Calculations with LDA, run in CP2K 2026.2, provide the formation energy, band gap and mean nearest-neighbour distance of the 11 crystals of space group C2/m that contain oxygen listed below.

| crystal | formation energy (eV/atom) | band gap (eV) | mean nearest-neighbour distance (Å) |
|---|---|---|---|
| NaBiO3 | -1.19 | 1.06 | 2.16 |
| Co2CuBiO4 | -1.04 | 0.00 | 1.95 |
| Al2GaCu3O6 | -2.07 | 1.66 | 1.86 |
| ZnSn2O3 | -1.36 | 1.35 | 2.09 |
| YInCu2O4 | -1.92 | 1.17 | 1.90 |
| Sc2Si2O7 | -3.50 | 4.43 | 1.70 |
| ZnCd2O3 | -1.01 | 0.00 | 2.08 |
| MgSb2O6 | -1.61 | 0.99 | 1.94 |
| Ge3PbO8 | -1.72 | 0.76 | 1.89 |
| Na3In2CoO6 | -1.74 | 1.18 | 2.07 |
| Na3InCo2O6 | -1.62 | 0.86 | 2.02 |

The mean nearest-neighbour distance ranges from 1.70 Å for Sc2Si2O7 to 2.16 Å for NaBiO3. As a rule, those crystals whose mean nearest-neighbour distance is larger also have a formation energy that is higher.

Not every pair follows the trend. Na3In2CoO6, whose mean nearest-neighbour distance is larger than that of MgSb2O6 (2.07 Å versus 1.94 Å), has a formation energy of -1.74 eV/atom, which is lower than the -1.61 eV/atom found for MgSb2O6. A further counterexample is provided by NaBiO3 and ZnCd2O3. Although the mean nearest-neighbour distance of NaBiO3 is larger (2.16 Å against 2.08 Å), its formation energy is lower, at -1.19 eV/atom as opposed to -1.01 eV/atom for ZnCd2O3.